The following values of effective electron mass and band gap were obtained from PBE calculations in CP2K 2026.2 for 6 crystals that contain hafnium. The structures entering these calculations were taken from an earlier relaxation with PBEsol. The mean atomic masses are obtained from the formulas, not from the calculations.

\begin{tabular}{lrrrr}
\hline
crystal & structure & electron mass (mₑ) & mean atomic mass (u) & band gap (eV) \\
\hline
HfTi3O8 & Pm & 1.69 & 37.5 & 3.0 \\
ZrHfTiSiO8 & Imm2 & 1.34 & 39.5 & 2.3 \\
ZrHf3S8 & Pmm2 & 0.48 & 73.6 & 0.7 \\
Sr2HfSnO6 & I4/m & 0.39 & 56.8 & 4.2 \\
ZrHfPb2O6 & I4/m & 0.29 & 78.0 & 2.1 \\
Zr3HfS8 & Amm2 & 0.27 & 59.1 & 0.8 \\
\hline
\end{tabular}

- Among these crystals, the band gap of Sr2HfSnO6 is the largest, at 4.2 eV. That of ZrHf3S8 is the smallest, at 0.7 eV.
- In most cases, the crystals with a higher mean atomic mass are those with a smaller band gap.
- An exception is found in Sr2HfSnO6 and HfTi3O8: although the mean atomic mass of Sr2HfSnO6 is higher (56.8 u against 37.5 u), its band gap is larger than that of HfTi3O8 (4.2 eV against 3.0 eV).